Here we have 11 crystals of four elements, and for each one the table lists the band gap, shear modulus and transverse speed of sound, all calculated with r2SCAN in the unnamed plane-wave code. So keep in mind that some of these crystals exist only on paper. Calculations of this kind cannot say whether all of them can be made.

```
crystal     structure  band gap (eV)  shear modulus (GPa)  transverse speed of sound (km/s)
RbCOF3         P2_1/c            7.2                  6.2                              1.42
Sc2Au2GeSn      P-4m2            0.3                 48.7                              2.36
BaSrMn2F12       R-3m            3.4                 28.0                              2.50
FeCoNi4Pt3         Cm            0.0                 92.8                              2.59
LaYNb2O8           C2            4.2                 53.2                              3.05
Ga6SbAs2P3         C2            1.1                 49.4                              3.19
ZrHf2AlN       Cmc2_1            0.0                103.7                              3.29
TiMnRhGe        F-43m            0.4                116.8                              3.64
Al5CuRuW       P4/mmm            0.0                108.3                              3.90
Ta3Mo3C4N2         P2            0.0                224.6                              4.37
V2Mo2Si7Ge         Cm            0.0                159.5                              5.20
```

Nothing in the table has a shear modulus above that of Ta3Mo3C4N2, 224.6 GPa, or below that of RbCOF3, 6.2 GPa. There's a trend here: go to a higher transverse speed of sound and the shear modulus tends to be higher too. Take Ga6SbAs2P3 and FeCoNi4Pt3, though. The transverse speed of sound of Ga6SbAs2P3 is higher, 3.19 km/s to 2.59 km/s, but its shear modulus, at 49.4 GPa, is lower than the 92.8 GPa of FeCoNi4Pt3.